# Calculated minimum direct gap and effective hole mass for crystals of space group P4/nmm

I ran PBE calculations in FLEUR on 7 crystals of space group P4/nmm, and the table below collects their minimum direct gap and effective hole mass. Structures had been relaxed with PBEsol prior to these runs. The mean atomic mass is not a calculated result. It follows directly from the formula.

| crystal | mean atomic mass (u) | minimum direct gap (eV) | hole mass (mₑ) |
|---|---|---|---|
| BaAuTeF | 120.2 | 0.68 | 0.393 |
| RbTlO | 101.9 | 1.06 | 1.024 |
| KAgTe | 91.5 | 0.83 | 0.325 |
| BaLiTeF | 72.7 | 2.65 | 0.649 |
| CaIF | 62.0 | 4.22 | 0.828 |
| CaLiSb | 56.3 | 0.80 | 0.274 |
| YClO | 46.8 | 4.99 | 0.980 |

The largest minimum direct gap in the table belongs to YClO, at 4.99 eV, and the smallest to BaAuTeF, at 0.68 eV. I see a tendency for a larger effective hole mass to go with a larger minimum direct gap. It is not without exceptions. I note an exception in RbTlO and CaIF. The effective hole mass is 1.024 mₑ for RbTlO and 0.828 mₑ for CaIF, and the minimum direct gap is 1.06 eV and 4.22 eV, so the minimum direct gap of RbTlO is smaller.